## Results for crystals that contain niobium: formation energies

Below you will find formation energies of 9 crystals that contain niobium. The numbers come from PBE calculations run in ABINIT 10.8.3. The mean atomic mass in the table is not a calculated result. It follows directly from the formula.

```
crystal	formation energy (eV/atom)	mean atomic mass (u)
Nb3Sn (Pm-3n)	-0.17	99.4
Ta5NbC6 (P-6)	-0.15	89.1
TaNbN2 (P3m1)	-0.78	75.5
NbRuW2O8 (Cmmm)	-1.90	57.5
NbWO4 (P-42_1m)	-2.18	56.8
TaNbO4 (P-42_1m)	-2.54	56.3
Y2TaNbO8 (P2)	-3.21	48.3
Y6TaNbO14 (C2/m)	-3.35	46.9
NaLiTaNbO6 (C2)	-2.56	40.0
```

Ta5NbC6 comes out on top for formation energy with -0.15 eV/atom, while Y6TaNbO14 sits at the bottom with -3.35 eV/atom. Sorting by formation energy mostly sorts by mean atomic mass as well: crystals with a higher formation energy generally show a higher mean atomic mass. Ta5NbC6 goes against this: its formation energy is higher than that of Nb3Sn (-0.15 eV/atom against -0.17 eV/atom), yet its mean atomic mass is lower (89.1 u against 99.4 u). For formation energy, the mean is -2.62 eV/atom across the 6 crystals that contain oxygen and -0.37 eV/atom across the others.